**Crystals that contain vanadium: volume per atom, maximum atomic spin moment and band gap on the k-point mesh**

For 10 crystals that contain vanadium, the volume per atom, maximum atomic spin moment and band gap on the k-point mesh were calculated with PBE+U in VASP 6.6.1 and are given in the table. Gaps under 0.1 eV are given as zero. The mean atomic mass column follows directly from the formula, not from the calculations.

```
crystal     structure  mean atomic mass (u)  volume per atom (Å³)  max. spin moment of an atom (μB)  gap on the k-point mesh (eV)
RbVSi3O9        P-6c2                    26                 13.93                               0.0                           1.6
Cs2VTlO4       P2_1/m                    73                 24.22                               0.0                           3.4
Ti2VCuO6           R3                    31                 10.69                               1.9                           0.8
Lu2VNiO6       P2_1/c                    56                 10.93                               1.8                           1.6
Ca5V4NiO15      P-3m1                    28                 11.60                               1.7                           0.0
Rb2V4O9        P4_2/m                    35                 16.99                               1.1                           2.4
KVCoO4           Pnma                    30                 15.30                               2.7                           2.4
Li3V3NiO8          C2                    24                  9.87                               1.8                           1.3
NaLi2V6O12        P-3                    25                 10.20                               1.5                           0.0
Sr5V2SbO10         Cm                    46                 14.92                               1.8                           0.8
```

The volume per atom ranges from 9.87 Å³ for Li3V3NiO8 to 24.22 Å³ for Cs2VTlO4. Where the band gap on the k-point mesh is larger, the volume per atom is usually larger too. Li3V3NiO8 does not follow this tendency. Compared with Ca5V4NiO15, it has the larger band gap on the k-point mesh (1.3 eV against 0.0 eV), but the smaller volume per atom (9.87 Å³ against 11.60 Å³). The tendency is likewise not followed by Lu2VNiO6 when compared with Sr5V2SbO10. With 1.6 eV against 0.8 eV, the band gap on the k-point mesh of Lu2VNiO6 is larger, while its volume per atom of 10.93 Å³ is smaller than the volume per atom of 14.92 Å³ found for Sr5V2SbO10. The mean volume per atom is 10.80 Å³ for the 3 crystals that contain nickel and 15.18 Å³ for all others in the table.